Crystals that contain yttrium: band gap, effective electron mass and effective hole mass

The table covers 7 crystals that contain yttrium. Its columns give the band gap, effective electron mass and effective hole mass, computed with WC in Quantum ESPRESSO 7.5. Structural relaxation was done first, with PBEsol, not with the method used for the values here. Mean atomic mass comes from the chemical formula alone. No calculation was needed for it.

```
crystal            band gap (eV)  electron mass (mₑ)  mean atomic mass (u)  hole mass (mₑ)
YGa4InN6 (P3m1)              0.7               0.137                 47.22           0.581
YGaN2 (R-3m)                 1.5               0.404                 46.66           0.671
LuYAl2O6 (P4/mmm)            2.9               0.449                 41.38           0.737
LuYO3 (P3m1)                 4.3               0.802                 62.37           0.814
YTaO4 (P2_1)                 3.1               1.395                 55.64           1.877
YGaO3 (R3c)                  3.8               0.453                 41.33           2.423
Y2SiGeO7 (Cm)                4.5               0.473                 35.50           2.866
```

The band gap ranges from 0.7 eV for YGa4InN6 to 4.5 eV for Y2SiGeO7. On the whole, a crystal with a larger band gap also has a larger effective hole mass. This is a tendency, not a law. Compare LuYO3 and YTaO4. LuYO3 has the larger band gap, 4.3 eV against 3.1 eV. But its effective hole mass, 0.814 mₑ, is smaller than the 1.877 mₑ of YTaO4. Split the table in two. The 3 crystals that contain gallium have a mean band gap of 2.0 eV. The others have a mean of 3.7 eV.